Calculations with r2SCAN in GPAW 26.7.0 gave the surface energy and work function for 7 films that contain gold, which are tabulated below.

| crystal | crystal structure | film | surface energy (J/m²) | work function (eV) |
|---|---|---|---|---|
| CuAu3(111) | Cu3Au type | 11.5 Å | 1.0 | 5.111 |
| TlAuSe2(100) | I-4m2 | 3.7 Å | 0.2 | 5.607 |
| AuSn4(001) | Ccce | 6.5 Å | 0.4 | 4.157 |
| SrAuSi3(100) | I4mm | 8.8 Å | 0.7 | 3.731 |
| BeAu(001) | P2_13 | 7.0 Å | 1.1 | 4.857 |
| GaAu(001) | Pnma | 6.3 Å | 0.9 | 4.162 |
| AgAu3(111) | Cu3Au type | 9.4 Å | 0.9 | 4.924 |

The largest work function in the table was found for TlAuSe2(100), at 5.607 eV, and the smallest for SrAuSi3(100), at 3.731 eV. The work function and the surface energy did not follow each other in any evident way. For AuSn4(001) and GaAu(001), the work function was almost equal (4.157 eV against 4.162 eV), whereas the surface energy differed clearly (0.4 J/m² against 0.9 J/m²).